The table below lists the lattice parameter a, product of resistivity and mean free path, phonon-limited resistivity at 300 K and Drude plasma energy of 7 crystals of space group Pmma, all calculated with PBEsol in the unnamed code.

| crystal | a (Å) | resistivity × mean free path (×10⁻¹⁶ Ω m²) | resistivity from phonons at 300 K (μΩ cm) | Drude plasma energy (eV) |
|---|---|---|---|---|
| TiIn | 4.853 | 12.98 | 36.27 | 3.416 |
| TiAl | 4.583 | 11.59 | 30.87 | 3.698 |
| PtMo | 4.456 | 9.07 | 21.06 | 5.112 |
| IrW | 4.441 | 7.30 | 10.39 | 6.720 |
| IrMo | 4.409 | 6.67 | 10.13 | 6.975 |
| AlCu | 4.303 | 15.03 | 6.47 | 5.807 |
| ZnCu | 4.201 | 7.11 | 3.61 | 9.405 |

Of the crystals listed, TiIn has the highest phonon-limited resistivity at 300 K, 36.27 μΩ cm, and ZnCu the lowest, 3.61 μΩ cm. If we rank the crystals by phonon-limited resistivity at 300 K and then by lattice parameter a, the two rankings are identical.